For 14 sheets that contain gallium, the mean nearest-neighbour distance and band gap were calculated with Quantum ESPRESSO 7.5 at the PBEsol level. The results are given in the table.

```
crystal	mean nearest-neighbour distance (Å)	band gap (eV)
GaIn3Te4	2.72	1.45
GaIn2Se3	2.55	1.64
GaIn3Se4	2.57	1.62
GaP	2.45	0.00
GaSbTe2S	2.74	0.27
GaAgTeSe	2.53	0.00
GaTlTeSe	2.65	1.27
Ga2SeS	2.39	2.31
GaAuTeSe	2.52	0.00
GaIn3S4	2.44	1.88
NaGaI4	2.82	1.01
Ga2PBr	2.44	0.00
GaBCO	1.75	1.35
AlGaO3	1.82	1.56
```

For the 4 entries that contain indium, the band gap averages 1.65 eV. The remaining entries average 0.78 eV. From the values obtained, no clear connection between the band gap and the mean nearest-neighbour distance is found.